Table of elastic constant C44, Debye temperature, elastic constant C11 and maximum zone-centre phonon frequency without LO shift for crystals of four elements

This entry records elastic constant C44, Debye temperature, elastic constant C11 and maximum zone-centre phonon frequency without LO shift of 13 crystals of four elements. The values were calculated with SevenNet-0, using SevenNet.

\begin{tabular}{lrrrrr}
\hline
crystal & structure & C44 (GPa) & elastic Debye temperature (K) & C11 (GPa) & max. phonon at Γ, no LO shift (cm⁻¹) \\
\hline
ZnCd2HgTe4 & P3m1 & 9.3 & 135.0 & 48.70 & 156 \\
In3SbAsP & P3m1 & 12.4 & 174.3 & 57.53 & 281 \\
ScAlCd4O7 & P6\_3/mmc & 18.1 & 292.7 & 145.60 & 602 \\
Zn2InAgSe4 & I-42m & 18.3 & 183.9 & 59.97 & 196 \\
Mg2Zn3Cd2O7 & R3m & 23.8 & 347.6 & 158.94 & 575 \\
Cd2SiGeO6 & R3 & 26.1 & 410.8 & 286.25 & 701 \\
Ti2SiGeO8 & I-4 & 27.2 & 510.7 & 399.02 & 834 \\
LiHf2InO6 & R3 & 43.9 & 371.0 & 214.64 & 653 \\
TiCoNiSi6 & P3m1 & 48.1 & 415.8 & 203.64 & 419 \\
Ti4Ru2CN & P-3m1 & 56.0 & 432.1 & 329.34 & 634 \\
Zr3Co3Si2Ge & P-62m & 74.8 & 374.2 & 215.75 & 322 \\
TaNbCN & P-6m2 & 88.5 & 492.1 & 424.21 & 633 \\
HfTiCN & P4/mmm & 107.3 & 582.1 & 511.88 & 602 \\
\hline
\end{tabular}

At the top of the range in elastic constant C11 stood HfTiCN with 511.88 GPa, and at the bottom ZnCd2HgTe4 with 48.70 GPa. In most pairs of crystals, the one with the higher elastic constant C11 also had the higher Debye temperature.

Against this tendency, Zr3Co3Si2Ge had a higher elastic constant C11 than TiCoNiSi6 (215.75 GPa and 203.64 GPa) but a lower Debye temperature (374.2 K and 415.8 K). The 3 crystals that contain carbon had a mean elastic constant C11 of 421.81 GPa, the others one of 179.00 GPa. The calculations did not settle whether all of these crystals can be made, and some have never been made.